# Films with (111) faces: calculated surface energy and band gap

What follows is a table of 8 films with (111) faces with their surface energy and band gap, each value calculated with LDA in CP2K.

<table>
<tr><th>crystal</th><th>crystal structure</th><th>film</th><th>surface energy (J/m²)</th><th>band gap (eV)</th></tr>
<tr><td>Te(111)</td><td>Pm-3m</td><td>14.5 Å</td><td>0.505</td><td>0.00</td></tr>
<tr><td>NiSi2(111)</td><td>fluorite</td><td>12.6 Å</td><td>1.314</td><td>0.00</td></tr>
<tr><td>Ni3Ge(111)</td><td>Cu3Au type</td><td>8.1 Å</td><td>2.157</td><td>0.00</td></tr>
<tr><td>Co(111)</td><td>fcc</td><td>4.0 Å</td><td>2.586</td><td>0.00</td></tr>
<tr><td>Ag2O(111)</td><td>Pn-3m</td><td>10.9 Å</td><td>0.725</td><td>0.38</td></tr>
<tr><td>Mg2C(111)</td><td>antifluorite</td><td>12.5 Å</td><td>0.941</td><td>0.97</td></tr>
<tr><td>Na2Te(111)</td><td>antifluorite</td><td>12.3 Å</td><td>0.264</td><td>2.08</td></tr>
<tr><td>CaCl2(111)</td><td>fluorite</td><td>7.6 Å</td><td>0.315</td><td>5.05</td></tr>
</table>

The band gap and the surface energy broadly run against each other here, so that a larger band gap usually comes with a lower surface energy. An example that does not follow the pattern is Mg2C(111), whose band gap of 0.97 eV exceeds the 0.00 eV of Te(111), while the surface energy of Mg2C(111) (0.941 J/m²) is higher than that of Te(111) (0.505 J/m²).